A table of films with (001) faces that contain fluorine and their electron affinity and band gap

We calculated the electron affinity and band gap for 8 films with (001) faces that contain fluorine with HSE06@PBE in GPAW, and the results are listed below. Keep in mind that the structures were first relaxed with PBE, and only then were the values calculated with another method.

| crystal | crystal structure | film | electron affinity (eV) | band gap (eV) |
|---|---|---|---|---|
| ZnF2(001) | rutile | 4.8 Å | 3.728 | 6.1 |
| HfNF(001) | P-1 | 15.9 Å | 2.916 | 3.2 |
| SnF2(001) | P4_12_12 | 10.6 Å | 2.091 | 4.4 |
| PbF2(001) | Pnma | 7.8 Å | 1.997 | 5.7 |
| Na3HF2(001) | C2/m | 12.7 Å | 0.731 | 4.7 |
| RbF(001) | rock salt | 11.5 Å | 0.686 | 6.7 |
| KF(001) | rock salt | 13.6 Å | 0.674 | 7.1 |
| Rb2K3F5(001) | – | 14 Å, Rb at the surface | 0.603 | 6.5 |

The largest band gap belongs to KF(001) (7.1 eV), and the smallest to HfNF(001) (3.2 eV). Crystals with a larger electron affinity mostly have a smaller band gap. ZnF2(001) and SnF2(001) go against this. With 3.728 eV, ZnF2(001) has the larger electron affinity (for SnF2(001) it is 2.091 eV), but the band gap of ZnF2(001), 6.1 eV, is larger than that of SnF2(001), 4.4 eV.